This brief covers 10 crystals that contain aluminium. Their extinction coefficient at 193 nm and reflectance at 589 nm were calculated with PBEsol (shifted to the HSE06 gap), run in VASP 6.6.1. The mean atomic mass column follows directly from each formula and was not calculated.

| crystal | structure | mean atomic mass (u) | extinction coefficient at 193 nm | reflectance at 589 nm (%) |
|---|---|---|---|---|
| LaLuAl2O6 | P-3m1 | 46 | 0.22 | 10 |
| LaScAl2O6 | P-3m1 | 33 | 0.51 | 11 |
| LaAl2BiO6 | P-3m1 | 50 | 0.98 | 13 |
| Na3Al2AgB2S8 | C2 | 32 | 1.43 | 16 |
| Na2AlBS4 | I-4 | 27 | 1.46 | 14 |
| NaAlAgBS4 | I-4 | 37 | 1.59 | 17 |
| NaAl2Ag3B2S8 | C2 | 42 | 1.69 | 19 |
| AlAg2BS4 | I-4 | 48 | 1.81 | 20 |
| Al2Te3 | I4_1md | 87 | 2.41 | 23 |
| AlGaSbAs | Pmm2 | 73 | 2.84 | 36 |

Where the extinction coefficient at 193 nm is higher, the reflectance at 589 nm is mostly higher too. Na2AlBS4 and Na3Al2AgB2S8 run against this: Na2AlBS4 has the higher extinction coefficient at 193 nm (1.46 against 1.43), yet its reflectance at 589 nm is lower, 14 % against 16 %. The 3 crystals that contain lanthanum have a mean reflectance at 589 nm of 11 %, against 21 % for the others.

Not all of these crystals need be makeable, as calculations of this kind do not show that, and some exist only on paper.